### Table of work function and density of states near the Fermi level for films with (10-10) faces

The table lists the work function and density of states near the Fermi level of 10 films with (10-10) faces, calculated with PBE in VASP 6.6.1. Prior to these calculations, the structures were relaxed with PBEsol.

\begin{tabular}{lrrrr}
\hline
crystal & crystal structure & film & work function (eV) & DOS within 0.2 eV of the Fermi level (states/eV per atom) \\
\hline
Hf(10-10) & hcp & 5.5 Å & 4.0 & 1.5 \\
Ti2O(10-10) & CdI2 type & 7.7 Å & 3.6 & 1.4 \\
Tc(10-10) & hcp & 7.1 Å & 4.5 & 1.1 \\
AuSn(10-10) & NiAs type & 11.3 Å & 4.3 & 0.5 \\
MoC(10-10) & NiAs type & 7.5 Å & 4.5 & 0.4 \\
Al5Mo(10-10) & P6\_322 & 12.7 Å & 4.0 & 0.4 \\
BaTaS3(10-10) & P6\_3/mmc & 17.6 Å & 3.0 & 0.3 \\
Ti2InN3(10-10) & P-3m1 & 8.0 Å & 3.6 & 0.3 \\
Al3Pt2(10-10) & P-3m1 & 10.9 Å & 4.7 & 0.3 \\
LiCdCu2(10-10) & P6\_3/mmc & 3.7 Å & 4.3 & 0.3 \\
\hline
\end{tabular}

No clear relation between the density of states near the Fermi level and the work function was found in this table. The largest work function in the set belonged to Al3Pt2(10-10), at 4.7 eV, while BaTaS3(10-10) had the smallest work function, at 3.0 eV.